Data on crystals that contain cerium: volume per atom and density

Calculations with PET-OMat-S in UPET gave the volume per atom and density listed here for 9 crystals that contain cerium. The mean atomic mass is not a calculated result but follows from the formula.

| crystal | structure | volume per atom (Å³) | mean atomic mass (u) | density (g/cm³) |
|---|---|---|---|---|
| CeHgPd | P-62m | 22.921 | 149.04 | 10.8 |
| Ce2BiO2 | I4/mmm | 21.319 | 104.24 | 8.1 |
| CeCuAgGe2 | I-4m2 | 19.192 | 91.36 | 7.9 |
| LaCeMg2 | Heusler | 29.861 | 81.91 | 4.6 |
| CeAl2Ga2 | I4/mmm | 19.850 | 66.71 | 5.6 |
| CeAl3NiPd | P6_3/mmc | 17.267 | 64.36 | 6.2 |
| Ce2HfO6 | Immm | 12.646 | 61.64 | 8.1 |
| CeBC | I4mm | 15.865 | 54.31 | 5.7 |
| CeYCo6B4 | P6/mmm | 10.953 | 52.16 | 7.9 |

LaCeMg2 has the largest volume per atom, 29.861 Å³, while CeYCo6B4 has the smallest, 10.953 Å³. Where the volume per atom is larger, the mean atomic mass is mostly higher too. Compare LaCeMg2 and Ce2BiO2: the volume per atom is 29.861 Å³ for LaCeMg2 and 21.319 Å³ for Ce2BiO2, while the mean atomic mass is 81.91 u and 104.24 u. So the crystal with the larger volume per atom here has the lower mean atomic mass.

Some of these crystals exist only on paper. Calculations like these do not show whether they can be made.